The maximum gap near the Fermi level and distance to the site's neighbours reported here for 10 point defects in crystals that contain indium are calculated values. I obtained them with LDA, as implemented in SIESTA, and list them in the table.

| crystal | crystal structure | defect | max. gap near the Fermi level (eV) | mean distance to neighbours (Å) |
|---|---|---|---|---|
| Al3InO6 | R3 | 8.33% N | 2.382 | 2.000 |
| InP | zinc blende | Sc-doped, cell of 32 atoms | 0.990 | 2.517 |
| GaInP2 | P-4m2 | 12.5% Si | 0.969 | 2.292 |
| NaInSe2 | R-3m | 14.3% Ti | 0.828 | 2.613 |
| AlIn5P6 | Pm | Hg-doped, cell of 24 atoms | 0.819 | 2.502 |
| In2S3 | R-3c | 25% Cd | 0.723 | 2.640 |
| GaIn3P4 | P-43m | 6.25% Te | 0.715 | 2.797 |
| InAlSb2 | P3m1 | 25% Zn | 0.552 | 2.613 |
| InSe | R3m | 7.14% Ir | 0.443 | 2.608 |
| CuInS2 | I-42d | Pb-doped, cell of 32 atoms | 0.291 | 2.774 |

- Crystals with a larger distance to the site's neighbours tend to have a smaller maximum gap near the Fermi level, although the trend is not strict.
- I find a departure from this tendency in In2S3 with 25% Cd and InSe with 7.14% Ir. The distance to the site's neighbours is 2.640 Å for In2S3 with 25% Cd and 2.608 Å for InSe with 7.14% Ir, so it is larger for In2S3 with 25% Cd, yet the maximum gap near the Fermi level of In2S3 with 25% Cd, 0.723 eV, is larger than the 0.443 eV of InSe with 7.14% Ir.
- The distance to the site's neighbours ranges from 2.000 Å for Al3InO6 with 8.33% N to 2.797 Å for GaIn3P4 with 6.25% Te.